The table lists 8 crystals of the CdI2 type with their volume per atom, net spin moment per atom and lattice parameter c, calculated with LDA in CP2K 2026.2. The mean atomic mass is not a calculated result. It follows from the formula.

| crystal | volume per atom (Å³) | net moment per atom (μB) | mean atomic mass (u) | c (Å) |
|---|---|---|---|---|
| FeTe2 | 22.35 | 0.4 | 103.7 | 5.672 |
| MnI2 | 31.09 | 1.7 | 102.9 | 6.617 |
| VTe2 | 23.75 | 0.2 | 102.0 | 6.431 |
| VI2 | 29.86 | 1.0 | 101.6 | 6.425 |
| VBr2 | 23.47 | 1.0 | 70.2 | 5.866 |
| TiBr2 | 21.74 | 0.0 | 69.2 | 6.489 |
| CoNi2 | 10.10 | 1.0 | 58.8 | 5.960 |
| Al2Co | 12.83 | 0.1 | 37.6 | 5.992 |

The largest volume per atom in the table is found for MnI2 (31.09 Å³), the smallest for CoNi2 (10.10 Å³). As a rule, the mean atomic mass rises with the volume per atom in this table. Against the tendency, the mean atomic mass of VI2 is lower than that of FeTe2 (101.6 u against 103.7 u), although VI2 has the larger volume per atom (29.86 Å³ against 22.35 Å³). The volume per atom of VTe2 (23.75 Å³) is close to that of VBr2 (23.47 Å³). Their mean atomic masses, 102.0 u and 70.2 u, differ clearly.